Calculated values (PBEsol, Quantum ESPRESSO) of the surface energy and density of states near the Fermi level are tabulated for 13 films that contain copper.

| crystal | crystal structure | film | surface energy (J/m²) | DOS within 0.2 eV of the Fermi level (states/eV per atom) |
|---|---|---|---|---|
| ZnCu2Hg(110) | Pmmm | 8.6 Å | 1.04 | 0.34 |
| Ga2Cu(001) | P4/mmm | 17.3 Å | 1.08 | 0.37 |
| Al2Cu(100) | C2/m | 8.0 Å | 1.23 | 0.40 |
| Al4Cu(001) | Immm | 14.0 Å | 1.04 | 0.43 |
| Al3NiCu(11-20) | P3m1 | 4.1 Å | 1.58 | 0.47 |
| CuIrGe2(010) | Pnnm | 9.8 Å | 1.36 | 0.55 |
| Sr2CuO3(010) | Immm | 3.9 Å | 1.02 | 0.66 |
| Ba2CuO3(010) | Immm | 4.1 Å | 0.71 | 0.77 |
| TiAlCoCu(110) | P4mm | 4.0 Å | 1.84 | 0.85 |
| Cu3Pt2(10-11) | R-3m | 6.9 Å | 2.13 | 0.86 |
| Ti2CuAg(110) | P4mm | 8.9 Å | 1.91 | 0.88 |
| Co2CuPt(110) | Pmmm | 6.3 Å | 2.02 | 1.14 |
| CoNi2Cu2(110) | I4/mmm | 6.9 Å | 2.34 | 1.37 |

A higher surface energy tends to go with a higher density of states near the Fermi level, though not in every case. An exception is Al2Cu(100): its surface energy is higher than that of Ba2CuO3(010) (1.23 J/m² against 0.71 J/m²), yet its density of states near the Fermi level is lower (0.40 states/eV per atom against 0.77 states/eV per atom). A mean surface energy of 2.07 J/m² is found for the 3 crystals that contain cobalt, against 1.31 J/m² for the rest.